**Results for crystals that contain oxygen: band gap and volume per atom**

Each of the 7 crystals that contain oxygen in the table was calculated with r2SCAN in VASP, and the table gives the resulting band gap and volume per atom.

| crystal | structure | band gap (eV) | volume per atom (Å³) |
|---|---|---|---|
| Y2O3 | Pccn | 3.7 | 14.718 |
| NaSrSn2O6 | Cmmm | 0.0 | 13.141 |
| SrCaHfTiO6 | F-43m | 3.0 | 12.661 |
| Sn3PbO8 | Immm | 0.8 | 12.614 |
| BaFeO3 | cubic perovskite | 0.0 | 12.239 |
| Cu2H3BrO3 | R-3m | 0.0 | 11.030 |
| ScAlO3 | Cm | 3.5 | 10.790 |

Within this set, there is no evident tendency linking band gap with volume per atom.